Here we give the transverse speed of sound, elastic constant C11, elastic constant C13 and longitudinal speed of sound for 14 crystals that contain silicon. These are calculated values, obtained with PET-MAD-S 1.6 in UPET.

```
crystal,structure,transverse speed of sound (km/s),C11 (GPa),C13 (GPa),longitudinal speed of sound (km/s)
NaCdSi,P4/nmm,1.9,40,15.9,3.3
NaCuSi,P6_3/mmc,2.3,109,16.6,4.6
Si3Ge4Pb,R3m,2.7,116,35.9,4.7
Si5Ge6C,P3m1,3.6,153,36.7,6.1
CdSiAs2,R3m,2.2,85,37.2,4.3
YSi2,P6/mmm,2.6,118,42.2,5.4
Si9C,R3m,5.0,173,51.5,8.6
HfSiS,P4/nmm,3.4,248,84.0,5.7
W2Si3Ge,P4mm,4.0,356,84.8,6.3
TiTa2Si2,P4/mbm,3.6,338,86.7,5.8
ZrSiN2,P4/mmm,4.3,350,109.1,7.8
HfMoSi,P3m1,2.4,203,130.4,4.8
Nb2Si2CN,P4mm,3.9,350,149.8,7.4
TaMoSiC,R3m,3.0,293,168.2,5.8
```

NaCdSi and TaMoSiC mark the lower and upper limits of the elastic constant C13, with 15.9 GPa and 168.2 GPa respectively. There is a general trend for the elastic constant C13 and the elastic constant C11 to rise together, although it does not hold for every crystal. The rule does not hold for every pair. Although TaMoSiC has the higher elastic constant C13 (168.2 GPa, compared with 84.8 GPa for W2Si3Ge), its elastic constant C11 of 293 GPa is lower than the 356 GPa of W2Si3Ge. The same kind of exception appears for CdSiAs2 and Si3Ge4Pb. With 37.2 GPa, CdSiAs2 has a higher elastic constant C13 than Si3Ge4Pb, which has 35.9 GPa. Even so, the elastic constant C11 of CdSiAs2 (85 GPa) is lower than that of Si3Ge4Pb (116 GPa).